## Crystals of the Cu3Au type: calculated maximum atomic spin moments

The maximum atomic spin moments given below for 7 crystals of the Cu3Au type were obtained from PBE calculations performed with PySCF. The atomic positions and cell parameters used were those obtained from a previous PBEsol relaxation. The mean atomic mass requires no calculation, being determined by the composition of each crystal.

\begin{tabular}{lrr}
\hline
crystal & mean atomic mass (u) & max. spin moment of an atom (μB) \\
\hline
GdPt3 & 186 & 6.96 \\
GdSn3 & 128 & 7.30 \\
EuSn3 & 127 & 7.07 \\
GdPd3 & 119 & 7.07 \\
Co3Ir & 92 & 1.50 \\
CuRu3 & 92 & 0.46 \\
GaFe3 & 59 & 2.36 \\
\hline
\end{tabular}

- On the whole, the maximum atomic spin moment tends to be larger where the mean atomic mass is higher.
- The trend does not hold for GdPt3 and EuSn3. The mean atomic mass is higher for GdPt3 (186 u) than for EuSn3 (127 u), but the maximum atomic spin moment of GdPt3, 6.96 μB, is smaller than the 7.07 μB of EuSn3.
- A mean maximum atomic spin moment of 7.11 μB is found for the 3 crystals that contain gadolinium, and a mean of 2.85 μB for all others.
- Across the table, the maximum atomic spin moment is largest for GdSn3 (7.30 μB) and smallest for CuRu3 (0.46 μB).